Table of band gaps for crystals that contain scandium

The values below are calculated, not measured. They give the band gaps of 19 crystals that contain scandium, from PBE runs in SIESTA. The atomic positions and cells had been relaxed with r2SCAN before these runs. The calculations do not give the mean atomic mass. We obtain it from the formula.

| crystal | structure | mean atomic mass (u) | band gap (eV) |
|---|---|---|---|
| Sc3InN4 | C2/c | 38 | 1.02 |
| La3ScO6 | Cm | 56 | 3.66 |
| YSc4N5 | C2/m | 34 | 0.00 |
| Sc4InBN6 | P3m1 | 32 | 0.98 |
| Sc3Ta2N3O4 | I-4m2 | 50 | 0.00 |
| ScIn2N3 | Cmc2_1 | 53 | 1.65 |
| Sc4InBAs6 | P3m1 | 63 | 0.19 |
| Sc6AlIn3N10 | Amm2 | 39 | 0.45 |
| Sc2O3 | C2/m | 28 | 3.78 |
| ScTe | P6_3/mmc | 86 | 0.00 |
| ScAl2BiO6 | P-3m1 | 40 | 2.09 |
| YScAlInN4 | Cm | 41 | 1.40 |
| YScAl2N4 | P4mm | 30 | 0.19 |
| ScAlBi2O6 | P4/mmm | 59 | 0.83 |
| Sc3GaN4 | P4/mmm | 33 | 0.23 |
| LaScAl2O6 | Imm2 | 33 | 3.66 |
| ScSbO4 | I-4 | 38 | 3.78 |
| ScNbO4 | Cmmm | 34 | 2.06 |
| Sc2InN3 | Immm | 41 | 1.13 |

No clear pattern connects the mean atomic mass with the band gap in this table.

Expect the PBE band gaps to be somewhat smaller than measured values, as is usual. Not every crystal here may be possible to make. Calculations of this kind cannot tell, and some are known only on paper.